Below are the maximum gap near the Fermi level and maximum atomic spin moment of 16 point defects in crystals that contain oxygen. Each value was computed with PBE+D3(BJ) in GPAW 26.7.0. The structures used here come from an earlier relaxation with PBE.

| crystal | crystal structure | defect | max. gap near the Fermi level (eV) | max. spin moment of an atom (μB) |
|---|---|---|---|---|
| BaBe3O4 | P-62c | Cl-doped, cell of 64 atoms | 3.4 | 0.0 |
| NaLiO | P6_3/mmc | Na vacancy, cell of 23 atoms | 3.0 | 0.1 |
| GaInCu2O4 | P-3m1 | Cu vacancy, cell of 31 atoms | 0.6 | 0.1 |
| BaLaGaO4 | P2_12_12_1 | Cd-doped, cell of 28 atoms | 3.1 | 0.2 |
| Li6ZnO4 | P4_2/nmc | H interstitial, cell of 45 atoms | 2.8 | 0.2 |
| CsLiH4SO5 | Cm | H vacancy (site 2 of 3), cell of 23 atoms | 4.2 | 0.2 |
| NaAgN2O4 | Cm | 25% C | 0.8 | 0.2 |
| AlInO3 | P6_3/mmc | In vacancy, cell of 29 atoms | 2.2 | 0.2 |
| ZnGa2O4 | spinel | 6.25% N | 1.6 | 0.2 |
| MgZnO2 | R3m | Mg vacancy, cell of 27 atoms | 1.9 | 0.2 |
| Ca4ZnO5 | I4/m | 8.33% Ga | 1.6 | 0.2 |
| Mg2GeO4 | P-3m1 | P-doped, cell of 28 atoms | 0.6 | 0.3 |
| SiCO4 | C222_1 | 12.5% N | 4.8 | 0.3 |
| ZnCO3 | R-3c | Sb-doped, cell of 40 atoms | 3.0 | 0.3 |
| SnO2 | P4_2/mnm | Sn vacancy, cell of 23 atoms | 0.9 | 0.4 |
| RbBe2BO3F2 | R32 | B vacancy, cell of 35 atoms | 4.6 | 0.5 |

In this set of crystals, maximum gap near the Fermi level and maximum atomic spin moment appear to be unrelated.